## Density, effective hole mass, effective electron mass and volume per atom of crystals of two elements

Below are the density, effective hole mass, effective electron mass and volume per atom of 6 crystals of two elements. The values come from RPBE+D3 calculations done in GPAW, not from measurement.

| crystal | structure | density (g/cm³) | hole mass (mₑ) | electron mass (mₑ) | volume per atom (Å³) |
|---|---|---|---|---|---|
| B6Sb | R-3m | 4.27 | 0.52 | 0.2 | 10.4 |
| BP | zinc blende | 2.96 | 0.28 | 0.3 | 11.7 |
| CdS | zinc blende | 4.72 | 0.33 | 0.1 | 25.4 |
| InP | zinc blende | 4.64 | 0.13 | 0.1 | 26.1 |
| CdTe | wurtzite | 5.64 | 0.21 | 0.1 | 35.3 |
| CdTe | zinc blende | 5.64 | 0.17 | 0.1 | 35.3 |

The 3 crystals that contain cadmium have a mean density of 5.33 g/cm³, the others one of 3.96 g/cm³. As a rule, the density tends to be higher where the volume per atom is larger. Compare BP and B6Sb: BP has a larger volume per atom, 11.7 Å³ against 10.4 Å³, and still its density of 2.96 g/cm³ is lower than the 4.27 g/cm³ of B6Sb. The density of a crystal follows from two numbers: the mean atomic mass and the volume per atom. Dividing the first (in u) by the second (in Å³) and multiplying by 1.6605 gives g/cm³.